## The formation energy, band gap and volume per atom of crystals that contain selenium

This table gives calculated values of the formation energy, band gap and volume per atom for 6 crystals that contain selenium, with every calculation done in VASP at the r2SCAN level.

| crystal | structure | formation energy (eV/atom) | band gap (eV) | volume per atom (Å³) |
|---|---|---|---|---|
| FeHSeO | Pm | -0.7246 | 0.00 | 13.88 |
| Cd3PbSe2S2 | I4/mmm | -0.6429 | 0.00 | 23.27 |
| Cd4Hg2TeSe5 | P3m1 | -0.5534 | 0.00 | 30.19 |
| NaBiTeSe | P3m1 | -0.5470 | 1.38 | 36.87 |
| Cd4Te2SeS | C2/m | -0.4968 | 0.00 | 24.94 |
| ZnSnSe2 | P4/mmm | -0.3780 | 0.00 | 23.07 |

- At 36.87 Å³, the volume per atom of NaBiTeSe is the largest in the table, whereas FeHSeO has the smallest volume per atom, with 13.88 Å³.
- The band gap and the volume per atom appear to be linked, since a larger band gap generally comes with a larger volume per atom in this set.
- The mean volume per atom of the other crystals is 20.07 Å³, while the 3 that contain tellurium reach a mean of 30.67 Å³.